# Exercise: formation energy, density of states near the Fermi level and mean nearest-neighbour distance of crystals of space group R3 that contain silicon

The table lists 19 crystals of space group R3 that contain silicon together with their formation energy, density of states near the Fermi level and mean nearest-neighbour distance. All values were calculated with PBEsol in Quantum ESPRESSO. Not every crystal in this list may be possible to make. Calculations of this kind do not answer that question. Some exist only on paper.

```json
[
  {"crystal": "TaCr3Si4", "formation energy (eV/atom)": -0.33, "DOS within 0.2 eV of the Fermi level (states/eV per atom)": 0.87, "mean nearest-neighbour distance (Å)": 2.34},
  {"crystal": "Cr3MoSi4", "formation energy (eV/atom)": -0.35, "DOS within 0.2 eV of the Fermi level (states/eV per atom)": 0.97, "mean nearest-neighbour distance (Å)": 2.32},
  {"crystal": "Cr3ReSi4", "formation energy (eV/atom)": -0.37, "DOS within 0.2 eV of the Fermi level (states/eV per atom)": 0.95, "mean nearest-neighbour distance (Å)": 2.31},
  {"crystal": "VCr3Si4", "formation energy (eV/atom)": -0.40, "DOS within 0.2 eV of the Fermi level (states/eV per atom)": 0.91, "mean nearest-neighbour distance (Å)": 2.31},
  {"crystal": "MnCr3Si4", "formation energy (eV/atom)": -0.41, "DOS within 0.2 eV of the Fermi level (states/eV per atom)": 0.92, "mean nearest-neighbour distance (Å)": 2.29},
  {"crystal": "Co3MoSi3Ge", "formation energy (eV/atom)": -0.41, "DOS within 0.2 eV of the Fermi level (states/eV per atom)": 0.74, "mean nearest-neighbour distance (Å)": 2.32},
  {"crystal": "TiCr3Si4", "formation energy (eV/atom)": -0.41, "DOS within 0.2 eV of the Fermi level (states/eV per atom)": 0.69, "mean nearest-neighbour distance (Å)": 2.33},
  {"crystal": "Cr3FeSi4", "formation energy (eV/atom)": -0.42, "DOS within 0.2 eV of the Fermi level (states/eV per atom)": 0.74, "mean nearest-neighbour distance (Å)": 2.28},
  {"crystal": "VCo3Si3Ge", "formation energy (eV/atom)": -0.45, "DOS within 0.2 eV of the Fermi level (states/eV per atom)": 0.92, "mean nearest-neighbour distance (Å)": 2.30},
  {"crystal": "V3NiSi4", "formation energy (eV/atom)": -0.50, "DOS within 0.2 eV of the Fermi level (states/eV per atom)": 0.70, "mean nearest-neighbour distance (Å)": 2.38},
  {"crystal": "Ir3RuSi3Ge", "formation energy (eV/atom)": -0.51, "DOS within 0.2 eV of the Fermi level (states/eV per atom)": 0.55, "mean nearest-neighbour distance (Å)": 2.49},
  {"crystal": "Ni3RuSi3Ge", "formation energy (eV/atom)": -0.51, "DOS within 0.2 eV of the Fermi level (states/eV per atom)": 0.36, "mean nearest-neighbour distance (Å)": 2.38},
  {"crystal": "Co3NiSi3Ge", "formation energy (eV/atom)": -0.54, "DOS within 0.2 eV of the Fermi level (states/eV per atom)": 0.39, "mean nearest-neighbour distance (Å)": 2.31},
  {"crystal": "Co3RuSi3Ge", "formation energy (eV/atom)": -0.55, "DOS within 0.2 eV of the Fermi level (states/eV per atom)": 0.60, "mean nearest-neighbour distance (Å)": 2.33},
  {"crystal": "Co3PdSi4", "formation energy (eV/atom)": -0.58, "DOS within 0.2 eV of the Fermi level (states/eV per atom)": 0.42, "mean nearest-neighbour distance (Å)": 2.33},
  {"crystal": "Co3PtSi4", "formation energy (eV/atom)": -0.60, "DOS within 0.2 eV of the Fermi level (states/eV per atom)": 0.43, "mean nearest-neighbour distance (Å)": 2.34},
  {"crystal": "NiIr3Si4", "formation energy (eV/atom)": -0.62, "DOS within 0.2 eV of the Fermi level (states/eV per atom)": 0.29, "mean nearest-neighbour distance (Å)": 2.42},
  {"crystal": "NiRu3Si4", "formation energy (eV/atom)": -0.65, "DOS within 0.2 eV of the Fermi level (states/eV per atom)": 0.66, "mean nearest-neighbour distance (Å)": 2.38},
  {"crystal": "Co3NiSi4", "formation energy (eV/atom)": -0.66, "DOS within 0.2 eV of the Fermi level (states/eV per atom)": 0.39, "mean nearest-neighbour distance (Å)": 2.30}
]
```

Of all the crystals, TaCr3Si4 has the highest formation energy, with -0.33 eV/atom. At the other end stands Co3NiSi4, with -0.66 eV/atom. The formation energy and the density of states near the Fermi level go roughly hand in hand here. A higher formation energy generally comes with a higher density of states near the Fermi level.

An exception to the trend: Ni3RuSi3Ge has a higher formation energy than NiRu3Si4 (-0.51 eV/atom against -0.65 eV/atom), but a lower density of states near the Fermi level (0.36 states/eV per atom against 0.66 states/eV per atom). Split the table into two groups. The 7 crystals that contain chromium have a mean formation energy of -0.38 eV/atom. The others have a mean of -0.55 eV/atom.